# Results for crystals that contain aluminium: longitudinal speed of sound, maximum zone-centre phonon frequency without LO shift and effective electron mass

This page gives calculated longitudinal speed of sound, maximum zone-centre phonon frequency without LO shift and effective electron mass for 11 crystals that contain aluminium. The calculations were done in CP2K 2026.2 at the LDA level.

```json
[
  {"crystal": "AlGa2InSb4", "structure": "Pm", "longitudinal speed of sound (km/s)": 4.2, "max. phonon at Γ, no LO shift (cm⁻¹)": 316, "electron mass (mₑ)": 0.023},
  {"crystal": "Al2InSb2As", "structure": "Cm", "longitudinal speed of sound (km/s)": 4.5, "max. phonon at Γ, no LO shift (cm⁻¹)": 344, "electron mass (mₑ)": 0.069},
  {"crystal": "Al2SbAs", "structure": "R3m", "longitudinal speed of sound (km/s)": 5.2, "max. phonon at Γ, no LO shift (cm⁻¹)": 363, "electron mass (mₑ)": 0.108},
  {"crystal": "AlGaInP3", "structure": "P3m1", "longitudinal speed of sound (km/s)": 6.0, "max. phonon at Γ, no LO shift (cm⁻¹)": 444, "electron mass (mₑ)": 0.114},
  {"crystal": "Al2TlP3", "structure": "I-4m2", "longitudinal speed of sound (km/s)": 5.5, "max. phonon at Γ, no LO shift (cm⁻¹)": 434, "electron mass (mₑ)": 0.135},
  {"crystal": "AlInS3", "structure": "P6_3/mmc", "longitudinal speed of sound (km/s)": 5.8, "max. phonon at Γ, no LO shift (cm⁻¹)": 457, "electron mass (mₑ)": 0.140},
  {"crystal": "Al4SbAs3", "structure": "P3m1", "longitudinal speed of sound (km/s)": 5.5, "max. phonon at Γ, no LO shift (cm⁻¹)": 382, "electron mass (mₑ)": 0.151},
  {"crystal": "AlInCdO4", "structure": "R3m", "longitudinal speed of sound (km/s)": 5.9, "max. phonon at Γ, no LO shift (cm⁻¹)": 690, "electron mass (mₑ)": 0.228},
  {"crystal": "Al2GaInO6", "structure": "R3", "longitudinal speed of sound (km/s)": 7.9, "max. phonon at Γ, no LO shift (cm⁻¹)": 702, "electron mass (mₑ)": 0.318},
  {"crystal": "Al3AsP2", "structure": "P3m1", "longitudinal speed of sound (km/s)": 7.1, "max. phonon at Γ, no LO shift (cm⁻¹)": 442, "electron mass (mₑ)": 0.319},
  {"crystal": "Al4As3P", "structure": "Amm2", "longitudinal speed of sound (km/s)": 6.3, "max. phonon at Γ, no LO shift (cm⁻¹)": 408, "electron mass (mₑ)": 0.358}
]
```

- Al2GaInO6 comes out with the highest longitudinal speed of sound, at 7.9 km/s, while AlGa2InSb4 has the lowest longitudinal speed of sound, at 4.2 km/s.
- There is a rough trend that the effective electron mass is larger where the longitudinal speed of sound is higher.
- AlGaInP3 and Al4SbAs3 do not follow this. The longitudinal speed of sound of AlGaInP3 is higher (6.0 km/s versus 5.5 km/s), but its effective electron mass of 0.114 mₑ is smaller than the 0.151 mₑ of Al4SbAs3.
- The same happens with Al2GaInO6 and Al4As3P. Of the two, Al2GaInO6 has the higher longitudinal speed of sound (7.9 km/s vs. 6.3 km/s), while its effective electron mass (0.318 mₑ) is smaller than that of Al4As3P (0.358 mₑ).
- If we split the table, the 4 crystals that contain antimony average 4.8 km/s in longitudinal speed of sound, and the remaining ones 6.4 km/s.